# Results for crystals that contain bromine: density, mean nearest-neighbour distance and band gap

For each of 15 crystals that contain bromine, we calculated the density, mean nearest-neighbour distance and band gap with PBE, using Quantum ESPRESSO 7.5, and the results are collected in the table below.

| crystal | structure | density (g/cm³) | mean nearest-neighbour distance (Å) | band gap (eV) |
|---|---|---|---|---|
| Na4BrF3 | Pm-3m | 2.667 | 2.612 | 4.937 |
| KBr | CsCl type | 3.032 | 3.485 | 3.908 |
| KLaBrCl3 | R3m | 3.108 | 2.959 | 3.906 |
| CsRbBrCl | P4/mmm | 3.146 | 3.514 | 4.365 |
| Rb4CuBiBr3 | P-6m2 | 3.229 | 3.339 | 0.000 |
| Ca2BrN | R-3m | 3.483 | 2.628 | 2.448 |
| RbBr | CsCl type | 3.720 | 3.633 | 3.921 |
| Cs2Cd2Br3Cl3 | P-6m2 | 3.938 | 2.958 | 3.112 |
| Cs4RbI3Br2 | P4/mmm | 4.162 | 3.879 | 3.549 |
| MgCuPBr | P4/mmm | 4.367 | 2.594 | 0.000 |
| CsPbIBr2 | P4/mmm | 4.494 | 3.293 | 1.552 |
| La3CoBr3 | Pm-3m | 5.384 | 3.021 | 0.000 |
| SrBiBrO2 | Cmcm | 6.148 | 2.523 | 3.182 |
| Pb2SbBr | P4/mmm | 7.561 | 3.179 | 0.000 |
| TaBrN | Cmmm | 8.714 | 2.247 | 0.000 |

- If you sort the table by band gap, you will find that a larger band gap generally means a lower density.
- Look at SrBiBrO2 and Rb4CuBiBr3 to see that the rule is not strict: SrBiBrO2 has a larger band gap (3.182 eV against 0.000 eV), but a higher density (6.148 g/cm³ against 3.229 g/cm³).
- Another exception is found with Cs4RbI3Br2 and Ca2BrN. Cs4RbI3Br2 has the larger band gap of the two (3.549 eV against 2.448 eV), yet its density is higher than that of Ca2BrN (4.162 g/cm³ against 3.483 g/cm³).
- The density ranges from 2.667 g/cm³ for Na4BrF3 up to 8.714 g/cm³ for TaBrN.

It should be kept in mind that these calculations cannot show whether each crystal can be made. Some exist only on paper.